Summary of net spin moment per atom and band gap in sheets that contain chlorine

r2SCAN calculations in GPAW give the net spin moment per atom and band gap shown below for 8 sheets that contain chlorine.

| crystal | net moment per atom (μB) | band gap (eV) |
|---|---|---|
| VClO | 0.7 | 0.2 |
| MnCl2 | 1.7 | 2.9 |
| FeCl2 | 1.3 | 0.0 |
| CoCl2 | 1.0 | 1.5 |
| VCrCl6 | 0.6 | 0.8 |
| FeClO | 1.7 | 0.8 |
| Cr2IBr3Cl2 | 0.8 | 2.0 |
| Cr2I2Br3Cl | 0.8 | 1.8 |

The 3 crystals that contain chromium have a mean net spin moment per atom of 0.7 μB, the others one of 1.3 μB. Across these crystals, the net spin moment per atom says little about the band gap.